## Computed volume per atom, density and formation energy for crystals that contain oxygen

Using TM in VASP 6.6.1, we calculated the volume per atom, density and formation energy of 14 crystals that contain oxygen, and the results are listed below. The mean atomic mass is not a calculated result. It follows directly from the formula.

```json
[
  {"crystal": "Al2O3", "structure": "R3m", "mean atomic mass (u)": 20.4, "volume per atom (Å³)": 9.07, "density (g/cm³)": 3.7, "formation energy (eV/atom)": -3.032},
  {"crystal": "CoPdO2", "structure": "R-3m", "mean atomic mass (u)": 49.3, "volume per atom (Å³)": 10.30, "density (g/cm³)": 8.0, "formation energy (eV/atom)": -0.977},
  {"crystal": "Ge2Bi2O7", "structure": "Fd-3m", "mean atomic mass (u)": 61.4, "volume per atom (Å³)": 12.08, "density (g/cm³)": 8.4, "formation energy (eV/atom)": -1.587},
  {"crystal": "TaNbIn2O8", "structure": "P2", "mean atomic mass (u)": 52.6, "volume per atom (Å³)": 12.19, "density (g/cm³)": 7.2, "formation energy (eV/atom)": -2.410},
  {"crystal": "La2MgHfO6", "structure": "R-3", "mean atomic mass (u)": 57.7, "volume per atom (Å³)": 12.94, "density (g/cm³)": 7.4, "formation energy (eV/atom)": -3.486},
  {"crystal": "Zn3CdO4", "structure": "P-4m2", "mean atomic mass (u)": 46.6, "volume per atom (Å³)": 13.00, "density (g/cm³)": 5.9, "formation energy (eV/atom)": -1.301},
  {"crystal": "PbO2", "structure": "Pa-3", "mean atomic mass (u)": 79.7, "volume per atom (Å³)": 13.12, "density (g/cm³)": 10.1, "formation energy (eV/atom)": -0.954},
  {"crystal": "In2O3", "structure": "R3m", "mean atomic mass (u)": 55.5, "volume per atom (Å³)": 13.59, "density (g/cm³)": 6.8, "formation energy (eV/atom)": -1.636},
  {"crystal": "Ba2ScTiO6", "structure": "Fm-3m", "mean atomic mass (u)": 46.3, "volume per atom (Å³)": 13.69, "density (g/cm³)": 5.6, "formation energy (eV/atom)": -3.144},
  {"crystal": "SrPt2O6", "structure": "P-31m", "mean atomic mass (u)": 63.8, "volume per atom (Å³)": 14.14, "density (g/cm³)": 7.5, "formation energy (eV/atom)": -1.064},
  {"crystal": "ScSiO", "structure": "R-3m", "mean atomic mass (u)": 29.7, "volume per atom (Å³)": 14.56, "density (g/cm³)": 3.4, "formation energy (eV/atom)": -2.151},
  {"crystal": "CaPbO3", "structure": "R-3", "mean atomic mass (u)": 59.1, "volume per atom (Å³)": 14.62, "density (g/cm³)": 6.7, "formation energy (eV/atom)": -1.893},
  {"crystal": "Hf2N2O", "structure": "I4/mmm", "mean atomic mass (u)": 80.2, "volume per atom (Å³)": 17.16, "density (g/cm³)": 7.8, "formation energy (eV/atom)": -2.213},
  {"crystal": "La4Sn3PbO4", "structure": "I4mm", "mean atomic mass (u)": 98.6, "volume per atom (Å³)": 23.07, "density (g/cm³)": 7.1, "formation energy (eV/atom)": -2.279}
]
```

There is a general tendency for the mean atomic mass to be higher in crystals whose density is higher. Exceptions exist. Take CoPdO2: its density, 8.0 g/cm³, is higher than that of La4Sn3PbO4, 7.1 g/cm³. Yet its mean atomic mass, 49.3 u, is lower than that of La4Sn3PbO4, 98.6 u. Why is La4Sn3PbO4 less dense than CoPdO2 when its atoms are heavier? Its volume per atom is 23.07 Å³, while that of CoPdO2 is 10.30 Å³. With density equal to mean atomic mass over volume per atom, the larger volume outweighs the extra mass. The same happens with TaNbIn2O8 and CaPbO3: TaNbIn2O8 has a higher density than CaPbO3 (7.2 g/cm³ vs. 6.7 g/cm³) but a lower mean atomic mass (52.6 u vs. 59.1 u). Although the atoms of CaPbO3 are heavier than those of TaNbIn2O8, CaPbO3 is less dense. This comes down to volume alone: 14.62 Å³ per atom against 12.19 Å³. Density is mean atomic mass divided by volume per atom, and here the volume difference wins. The table spans density values from 3.4 g/cm³ for ScSiO up to 10.1 g/cm³ for PbO2.